Films that contain zinc compared by electron affinity, ionisation energy and band gap

I ran PBE0@PBE calculations in GPAW for 10 films that contain zinc, and the table collects the resulting electron affinity, ionisation energy and band gap. The atomic positions and cells had been relaxed with PBE before I ran these calculations.

```
crystal            crystal structure                     film  electron affinity (eV)  ionisation energy (eV)  band gap (eV)
ZnS(10-10)                    P6_3mc                    4.4 Å                    3.59                   6.101            2.5
ZnSiN2(11-20)                   P3m1                    4.6 Å                    3.73                   6.968            3.2
ZnSe(10-10)                        –  10 Å, Se at the surface                    3.44                   6.784            3.3
Zn2SeS(010)                   Pmc2_1                   13.7 Å                    3.42                   6.805            3.4
MgZnTe2(11-20)                  P3m1                    6.7 Å                    2.75                   6.491            3.7
MgZn3Se2S2(11-20)               P3m1                   10.0 Å                    3.08                   6.959            3.9
MgZnSeS(11-20)                  P3m1                    8.1 Å                    2.96                   7.268            4.3
MgZnSe2(11-20)                  P3m1                    4.1 Å                    2.78                   7.329            4.6
MgZnO2(11-20)                   P3m1                    8.2 Å                    3.06                   7.610            4.6
Mg2ZnO3(010)                    Immm                    4.3 Å                    2.19                   6.846            4.7
```

The electron affinities range from 2.19 eV for Mg2ZnO3(010) up to 3.73 eV for ZnSiN2(11-20). I see a general tendency for the electron affinity to be smaller when the band gap is larger. It is a tendency, not a law. MgZnO2(11-20) and MgZnTe2(11-20) break the pattern. With 4.6 eV, MgZnO2(11-20) has the larger band gap (against 3.7 eV for MgZnTe2(11-20)), while its electron affinity of 3.06 eV is larger than the 2.75 eV of MgZnTe2(11-20). The 6 crystals that contain magnesium have a mean electron affinity of 2.80 eV, the others one of 3.54 eV.